# The ionisation energy, electron affinity and minimum direct gap of films with (11-20) faces

The following table gives the ionisation energy, electron affinity and minimum direct gap of 13 films with (11-20) faces. Every value in it was calculated with rSCAN in VASP 6.6.1. The crystal structures had been relaxed beforehand with a different method, PBE.

\begin{tabular}{lrrrrr}
\hline
crystal & crystal structure & film & ionisation energy (eV) & electron affinity (eV) & minimum direct gap (eV) \\
\hline
Mg5Se2S3(11-20) & R3m & 6.2 Å & 6.3 & 2.99 & 3.372 \\
ZnBeO2(11-20) & P3m1 & 5.9 Å & 6.5 & 3.44 & 3.019 \\
GaAlN2(11-20) & R3m & 9.5 Å & 6.0 & 3.65 & 2.451 \\
AlP(11-20) & wurtzite & 11.7 Å & 6.1 & 3.91 & 2.187 \\
GaAgSbCl(11-20) & R3m & 8.7 Å & 5.5 & 3.78 & 1.858 \\
Al2AsP(11-20) & R3m & 9.9 Å & 5.8 & 4.62 & 1.565 \\
Mg2GeSe3(11-20) & P-3m1 & 7.9 Å & 5.1 & 3.62 & 1.494 \\
AlGaPN(11-20) & P3m1 & 7.1 Å & 5.7 & 4.32 & 1.352 \\
HgCdTe2(11-20) & R3m & 9.4 Å & 5.4 & 4.25 & 1.173 \\
AlGa2SbAs2(11-20) & P3m1 & 10.4 Å & 5.2 & 4.18 & 1.153 \\
Ge2SnTe2Se(11-20) & P3m1 & 8.5 Å & 5.0 & 4.12 & 0.990 \\
SiPbC2(11-20) & P3m1 & 3.4 Å & 5.0 & 4.27 & 0.924 \\
GaInBiAs(11-20) & R3m & 8.9 Å & 4.7 & 4.00 & 0.687 \\
\hline
\end{tabular}

If I compare two crystals from the table, the one with the higher ionisation energy more often than not has the larger minimum direct gap. I would point to HgCdTe2(11-20) and Mg2GeSe3(11-20) as a case that goes against this. Although HgCdTe2(11-20) has the higher ionisation energy (5.4 eV, compared with 5.1 eV), its minimum direct gap (1.173 eV) is smaller than that of Mg2GeSe3(11-20) (1.494 eV). I find the highest ionisation energy for ZnBeO2(11-20), at 6.5 eV, and the lowest for GaInBiAs(11-20), at 4.7 eV.